Computed distance to the site's neighbours and gap between filled and empty levels for sulfur-doped crystals

In the following table, 7 sulfur-doped crystals are compared by their distance to the site's neighbours and gap between filled and empty levels, as calculated with r2SCAN in the unnamed code.

| crystal | crystal structure | defect | mean distance to neighbours (Å) | gap between filled and empty levels (eV) |
|---|---|---|---|---|
| YSc3InN5 | R3m | S-doped, cell of 40 atoms | 2.450 | 0.000 |
| KMo3Se3 | P6_3/m | S-doped, cell of 28 atoms | 2.547 | 0.000 |
| Al5GaAs6 | Pmm2 | S-doped, cell of 48 atoms | 2.476 | 0.000 |
| ZnI2 | – | S-doped, sheet, cell of 36 atoms | 2.285 | 0.754 |
| Al2CuAgTe4 | I-4 | S-doped, cell of 32 atoms | 2.396 | 1.511 |
| BaCu2O2 | I4_1/amd | S-doped, cell of 30 atoms | 2.095 | 1.658 |
| Zr2HfTiO8 | P2 | S-doped, cell of 48 atoms | 2.435 | 2.835 |

As a rule, though with some exceptions, the gap between filled and empty levels is smaller for crystals whose distance to the site's neighbours is larger. Against this tendency, the gap between filled and empty levels of S-doped Zr2HfTiO8 is larger than that of S-doped ZnI2, 2.835 eV as opposed to 0.754 eV, even though S-doped Zr2HfTiO8 has the larger distance to the site's neighbours of the two (2.435 Å as opposed to 2.285 Å). In terms of distance to the site's neighbours, S-doped YSc3InN5 (2.450 Å) and S-doped Zr2HfTiO8 (2.435 Å) are almost indistinguishable. Their gap between filled and empty levels, however, is 0.000 eV and 2.835 eV respectively.